### Defect formation energy and maximum gap near the Fermi level for a set of point defects in crystals that contain boron

This data set holds 9 point defects in crystals that contain boron with their defect formation energy and maximum gap near the Fermi level, all calculated with r2SCAN using GPAW.

| crystal | crystal structure | defect | defect formation energy (eV) | max. gap near the Fermi level (eV) |
|---|---|---|---|---|
| B2AsP | P-4m2 | As-on-B antisite, cell of 32 atoms | 4.5 | 0.4 |
| B6P | R-3m | P vacancy, cell of 27 atoms | 6.6 | 0.4 |
| B6P5N | Cm | B vacancy (site 2 of 4), cell of 35 atoms | 3.5 | 0.8 |
| BP | wurtzite | P-on-B antisite, cell of 36 atoms | 5.1 | 0.9 |
| Na3BN2 | P2_1/c | B interstitial, cell of 25 atoms | 2.8 | 1.2 |
| B6AsP5 | Cm | As-on-P antisite (site 5 of 5), cell of 36 atoms | 0.9 | 1.3 |
| BN | zinc blende | F interstitial, cell of 55 atoms | 9.9 | 1.9 |
| BAsO4 | I-4 | As-on-B antisite, cell of 30 atoms | 5.6 | 3.4 |
| BPO4 | I-4 | P-on-B antisite, cell of 30 atoms | 6.0 | 4.2 |

At the two ends of the range of defect formation energy stood the F interstitial in BN with 9.9 eV and the As-on-P antisite in B6AsP5 with 0.9 eV. Knowing the defect formation energy of a crystal here gave no clear indication of its maximum gap near the Fermi level.